# Point defects in crystals that contain phosphorus: maximum gap near the Fermi level, defect formation energy, maximum shift of a host atom and outward shift of the neighbours

The table lists the maximum gap near the Fermi level, defect formation energy, maximum shift of a host atom and outward shift of the neighbours of 9 point defects in crystals that contain phosphorus, calculated with PBE in GPAW.

| crystal | crystal structure | defect | max. gap near the Fermi level (eV) | defect formation energy (eV) | max. shift of a host atom (Å) | mean outward shift of neighbours (Å) |
|---|---|---|---|---|---|---|
| Li2Zn2AsP | R3m | Li vacancy (10-fold site), +1.2% biaxial strain in the (0001) plane, cell of 23 atoms | 0.849 | 1.62 | 0.11 | -0.1 |
| AlCuGe2P4 | I-4 | Cu-on-Ge antisite (site 1 of 2), cell of 32 atoms | 0.481 | 1.27 | 0.09 | -0.1 |
| KLi2PS4 | I-42m | Li-on-P antisite, cell of 32 atoms | 1.971 | 2.46 | 0.93 | -0.1 |
| AlIn3P4 | P-43m | P-on-In antisite, cell of 32 atoms | 0.507 | 2.26 | 0.10 | -0.1 |
| Li5PCl2 | P2/m | Li vacancy (site 3 of 5), cell of 31 atoms | 1.839 | 1.69 | 1.23 | -0.1 |
| Al2AsP | P-4m2 | As-on-Al antisite, cell of 32 atoms | 0.454 | 2.39 | 0.18 | 0.1 |
| B2PN | R3m | B vacancy (next to 1 N), cell of 27 atoms | 0.624 | 1.02 | 0.22 | 0.2 |
| K4ZnP2 | R-3m | K vacancy (10-fold site), cell of 27 atoms | 0.959 | 1.59 | 0.40 | -0.1 |
| ZnGeP2 | I-42d | Ge vacancy, cell of 31 atoms | 0.725 | 4.10 | 0.12 | -0.1 |

The maximum gap near the Fermi level ranges from 0.454 eV for the As-on-Al antisite in Al2AsP to 1.971 eV for the Li-on-P antisite in KLi2PS4. The maximum shift of a host atom mostly rises with the maximum gap near the Fermi level: a larger maximum gap near the Fermi level tends to mean a larger maximum shift of a host atom. The Li vacancy in Li2Zn2AsP and the As-on-Al antisite in Al2AsP run against this: the Li vacancy in Li2Zn2AsP has the larger maximum gap near the Fermi level (0.849 eV against 0.454 eV), yet its maximum shift of a host atom is smaller (0.11 Å against 0.18 Å). For the 3 crystals that contain lithium, the mean maximum gap near the Fermi level is 1.553 eV. For the rest it is 0.625 eV. Each defect is neutral, and its energy counts atoms as exchanged with the pure elements.